## Point defects in crystals that contain calcium: computed defect formation energy and maximum gap near the Fermi level

This table lists the defect formation energy and maximum gap near the Fermi level of 10 point defects in crystals that contain calcium. All values were calculated with PBE in Quantum ESPRESSO.

| crystal | crystal structure | defect | defect formation energy (eV) | max. gap near the Fermi level (eV) |
|---|---|---|---|---|
| CaZnF4 | I4_1/a | Ca vacancy, cell of 23 atoms | 13.394 | 5.258 |
| CaH2O2 | – | Ca vacancy, sheet, cell of 34 atoms | 9.993 | 3.954 |
| CaAlF5 | C2/c | O interstitial, cell of 29 atoms | 2.901 | 3.305 |
| Na2CaOF2 | P4/mmm | Na vacancy, cell of 23 atoms | 2.951 | 2.792 |
| CaGa4O7 | C2/c | O vacancy (site 1 of 4), cell of 23 atoms | 3.804 | 2.514 |
| CaS | R-3m | Ca interstitial, +1.2% biaxial strain in the (111) plane, cell of 33 atoms | 4.116 | 2.492 |
| Na3CaYSe4 | P-43m | Ca-on-Na antisite, cell of 36 atoms | 0.148 | 2.443 |
| CaV2O6 | C2/m | O vacancy (site 3 of 3), cell of 26 atoms | 4.246 | 2.247 |
| CaPbB4C4 | I422 | Ca-on-Pb antisite, cell of 40 atoms | −3.715 | 0.455 |
| Ca6SbAsN2 | Fm-3m | O interstitial, cell of 31 atoms | −2.413 | 0.299 |

Crystals with a larger maximum gap near the Fermi level tend to have a higher defect formation energy as well. Take the O interstitial in CaAlF5 and the O vacancy in CaV2O6. The maximum gap near the Fermi level of the O interstitial in CaAlF5 is larger, 3.305 eV against 2.247 eV. But its defect formation energy is lower, 2.901 eV against 4.246 eV. The Ca vacancy in CaZnF4 has the largest maximum gap near the Fermi level in the table, at 5.258 eV. The O interstitial in Ca6SbAsN2 has the smallest maximum gap near the Fermi level, at 0.299 eV. The defects are neutral. Their energies are for atoms exchanged with the pure elements.